We have now calculated the band gap and volume per atom for 7 crystals of space group P4mm, using TPSS in VASP 6.6.1, and the results are collected in the table. Not every crystal in this list is known to be makeable, and calculations like these cannot tell us. Some exist only on paper.

| crystal | band gap (eV) | volume per atom (Å³) |
|---|---|---|
| TiGeO3 | 1.570 | 12.49 |
| BaTiO3 | 1.802 | 13.00 |
| KIn2SbC | 0.000 | 28.67 |
| RuWMoO9 | 0.000 | 13.80 |
| InAuTeSe | 0.000 | 24.76 |
| GaAuTeSe | 0.000 | 22.60 |
| AlAuTeSe | 0.000 | 22.43 |

The volume per atom ranges from 12.49 Å³ for TiGeO3 up to 28.67 Å³ for KIn2SbC. As a rough rule here, the larger the band gap, the smaller the volume per atom. BaTiO3 and TiGeO3 go against this. The band gap of BaTiO3 is larger (1.802 eV versus 1.570 eV), but its volume per atom, 13.00 Å³, is larger than the 12.49 Å³ of TiGeO3. Averaged over the 3 crystals that contain oxygen, the volume per atom is 13.10 Å³. The other crystals average 24.62 Å³. The volume per atom grows steadily along AlAuTeSe 22.43 Å³, GaAuTeSe 22.60 Å³, InAuTeSe 24.76 Å³, where only one element moves down its group.